**Table of density, lattice parameter c and formation energy for crystals with the wurtzite structure that contain nitrogen**

Listed below are 9 crystals with the wurtzite structure that contain nitrogen with their density, lattice parameter c and formation energy. All values were computed with PET-OMAD-S using UPET.

<table>
<tr><th>crystal</th><th>density (g/cm³)</th><th>c (Å)</th><th>formation energy (eV/atom)</th></tr>
<tr><td>WN</td><td>14.3</td><td>6.4409</td><td>-0.2463</td></tr>
<tr><td>MoN</td><td>7.9</td><td>6.2012</td><td>-0.3148</td></tr>
<tr><td>TaN</td><td>12.7</td><td>6.0483</td><td>-0.8894</td></tr>
<tr><td>NbN</td><td>6.9</td><td>6.0219</td><td>-0.8797</td></tr>
<tr><td>InN</td><td>6.9</td><td>5.7234</td><td>-0.0153</td></tr>
<tr><td>HfN</td><td>11.1</td><td>5.6899</td><td>-1.5294</td></tr>
<tr><td>GaN</td><td>6.1</td><td>5.1873</td><td>-0.6112</td></tr>
<tr><td>AlN</td><td>3.3</td><td>4.9854</td><td>-1.4941</td></tr>
<tr><td>BN</td><td>3.5</td><td>4.2008</td><td>-1.3683</td></tr>
</table>

- At the two ends of the range in density stand WN, with 14.3 g/cm³, and AlN, with 3.3 g/cm³.
- Crystals with a higher density tend to have a larger lattice parameter c as well.
- Compare HfN and NbN. The density is higher for HfN (11.1 g/cm³) than for NbN (6.9 g/cm³), while the lattice parameter c is smaller for HfN (5.6899 Å) than for NbN (6.0219 Å).
- Along BN 3.5 g/cm³, AlN 3.3 g/cm³, GaN 6.1 g/cm³, InN 6.9 g/cm³, where a single element is replaced by the one below it in the same group, the density follows no single direction.